### Calculated density, density of states near the Fermi level and mean nearest-neighbour distance of crystals that contain nickel

For 10 crystals that contain nickel, I computed the density, density of states near the Fermi level and mean nearest-neighbour distance with VASP at the optPBE-vdW level, and the results are collected in the following table. I obtained the mean atomic mass from the formula, not from the calculations.

| crystal | structure | density (g/cm³) | DOS within 0.2 eV of the Fermi level (states/eV per atom) | mean atomic mass (u) | mean nearest-neighbour distance (Å) |
|---|---|---|---|---|---|
| NiCu2 | I4/mmm | 8.803 | 0.7 | 61.9 | 2.53 |
| FeNi | P4/mmm | 8.350 | 0.6 | 57.3 | 2.52 |
| NiGe | Pnma | 7.823 | 0.3 | 65.7 | 2.36 |
| NiGe | P6/mmm | 7.455 | 0.7 | 65.7 | 2.47 |
| CaCoNiSn2 | I-4m2 | 6.303 | 0.7 | 79.0 | 2.70 |
| TiNiSiGe | Pmn2_1 | 6.037 | 0.4 | 51.8 | 2.43 |
| CaCoNiGe2 | I-4m2 | 6.003 | 0.6 | 60.6 | 2.52 |
| Ti6AlNi | Pm-3 | 4.873 | 1.4 | 46.6 | 2.54 |
| NiSi2 | fluorite | 4.644 | 0.3 | 38.3 | 2.37 |
| CaCoNiSi2 | I-4m2 | 4.624 | 0.8 | 42.8 | 2.46 |

Where one crystal has a higher density than another, its mean atomic mass is in most cases higher too. Compared with CaCoNiSn2, NiCu2 has a higher density, 8.803 g/cm³ against 6.303 g/cm³. Its mean atomic mass, however, is lower: 61.9 u for NiCu2 and 79.0 u for CaCoNiSn2. Density is mean atomic mass over volume per atom, so the heavier atoms of CaCoNiSn2 are outweighed by its volume per atom of 20.8 Å³, compared with 11.7 Å³ for NiCu2. This makes CaCoNiSn2 the less dense crystal. The series CaCoNiSi2 4.624 g/cm³, CaCoNiGe2 6.003 g/cm³, CaCoNiSn2 6.303 g/cm³ differs in one element only, taken from successive rows of one group. Along it, the density rises each time. The density is highest for NiCu2 and lowest for CaCoNiSi2, with values of 8.803 g/cm³ and 4.624 g/cm³.